**Computed change in volume per atom, density of states near the Fermi level and distance to the site's neighbours of selected point defects in crystals that contain aluminium**

The table below gives the change in volume per atom, density of states near the Fermi level and distance to the site's neighbours of 10 point defects in crystals that contain aluminium. All values were calculated with WC in GPAW 26.7.0.

| crystal | crystal structure | defect | change in volume (%) | DOS within 0.4 eV of the Fermi level (states/eV per atom) | mean distance to neighbours (Å) |
|---|---|---|---|---|---|
| ZrAlCu | Imma | 25% Hf | −0.5 | 0.936 | 3.04 |
| Cr2AlC | P6_3/mmc | 25% V | 2.1 | 0.793 | 2.00 |
| YAlIr | Imma | 25% Zn | −0.6 | 0.613 | 2.67 |
| Nb2AlCu | Pmmm | 25% Zn, +1% biaxial strain in the (001) plane | 0.9 | 0.613 | 2.82 |
| Al2Cu | I4/mcm | 25% V | 3.0 | 0.525 | 2.58 |
| Al6Ni3PtRu2 | P4/mmm | 16.7% Ge | 1.3 | 0.432 | 2.80 |
| Al5Ni | C2/m | 20% Ge, +4.5% biaxial strain in the (001) plane | 0.5 | 0.429 | 2.83 |
| Nb2AlC | P6_3/mmc | 25% Sn | 2.2 | 0.416 | 3.05 |
| MgAl | P2/m | 16.7% Li | −3.1 | 0.404 | 3.06 |
| AlInAs2 | P-3m1 | 25% Sn | 6.7 | 0.348 | 3.08 |

Of the crystals in the table, ZrAlCu with 25% Hf has the highest density of states near the Fermi level (0.936 states/eV per atom) and AlInAs2 with 25% Sn the lowest (0.348 states/eV per atom). As a rule, the distance to the site's neighbours is smaller where the density of states near the Fermi level is higher, though the rule is not strict. Compare ZrAlCu with 25% Hf with Al2Cu with 25% V. The density of states near the Fermi level of ZrAlCu with 25% Hf is higher (0.936 states/eV per atom against 0.525 states/eV per atom), while its distance to the site's neighbours is larger (3.04 Å against 2.58 Å), contrary to the tendency. The 3 crystals that contain copper have a mean density of states near the Fermi level of 0.691 states/eV per atom. For the others, the mean is 0.491 states/eV per atom.